**Table of band gaps for crystals of space group Imm2**

Listed are 9 crystals of space group Imm2 and their band gaps. The calculations used SCAN and were carried out in GPAW. The structures come from an earlier relaxation with r2SCAN. Unlike the other columns, the mean atomic mass needs no calculation. The formula fixes it.

| crystal | band gap (eV) | mean atomic mass (u) |
|---|---|---|
| YScInN3 | 1.63 | 48.5 |
| YScGaN3 | 1.35 | 40.9 |
| Al3Ga2P4N | 1.11 | 35.8 |
| SiGe2 | 0.72 | 57.8 |
| Ga5P4N | 0.62 | 48.7 |
| ZrSi2Ge2C | 0.22 | 50.8 |
| Si2Ge2PbC | 0.00 | 70.1 |
| Cu2GeS3 | 0.00 | 49.3 |
| TaNbP2 | 0.00 | 84.0 |

Where the band gap is larger, the mean atomic mass is mostly lower. Compare YScInN3 with Al3Ga2P4N. With 1.63 eV against 1.11 eV, YScInN3 has the larger band gap. Its mean atomic mass, however, is higher, at 48.5 u against 35.8 u.